# Calculated surface energy and mean nearest-neighbour distance of films with (001) faces

Listed below are surface energy and mean nearest-neighbour distance for 14 films with (001) faces. None of the values is measured, since all come from MEAM calculations in LAMMPS.

| crystal | crystal structure | film | surface energy (J/m²) | mean nearest-neighbour distance (Å) |
|---|---|---|---|---|
| Ir(001) | fcc | 11.6 Å | 2.91 | 2.72 |
| Rh(001) | fcc | 20.9 Å | 2.91 | 2.69 |
| Pt2Mo(001) | Immm | 12.4 Å | 2.66 | 2.71 |
| Fe(001) | bcc | 21.2 Å | 2.51 | 2.48 |
| Co(001) | fcc | 19.4 Å | 2.28 | 2.47 |
| Pt(001) | fcc | 21.8 Å | 2.27 | 2.76 |
| Ni3Pd2(001) | Immm | 6.6 Å | 1.82 | 2.52 |
| Ni2Cu3(001) | C2/m | 12.1 Å | 1.82 | 2.47 |
| Pd(001) | fcc | 11.7 Å | 1.73 | 2.73 |
| Cu(001) | fcc | 5.4 Å | 1.37 | 2.52 |
| Cu4Pt(001) | Immm | 6.6 Å | 1.36 | 2.50 |
| TiN(001) | rock salt | 17.0 Å | 1.30 | 2.09 |
| Al(001) | fcc | 8.1 Å | 0.85 | 2.86 |
| MgAl4(001) | C2/m | 6.2 Å | 0.78 | 2.70 |

The surface energy and the mean nearest-neighbour distance do not appear to be related in any clear way in these data.